Calculated band gaps for crystals with the wurtzite structure

For 10 crystals with the wurtzite structure, the band gaps given here come from RPBE calculations run in Quantum ESPRESSO 7.5. The geometries were relaxed with PBE prior to these calculations. Mean atomic masses are taken from the formulas, not from the calculations.

```
crystal  band gap (eV)  mean atomic mass (u)
AlN                4.1                 20.49
MgTe               2.5                 75.95
CdS                1.3                 72.23
ZnO                0.9                 40.69
SiGe               0.4                 50.36
FeSe               0.0                 67.41
InN                0.0                 64.41
InSi               0.0                 71.45
VN                 0.0                 32.47
SiPb               0.0                117.64
```

In this set, band gaps and mean atomic masses vary without any clear connection.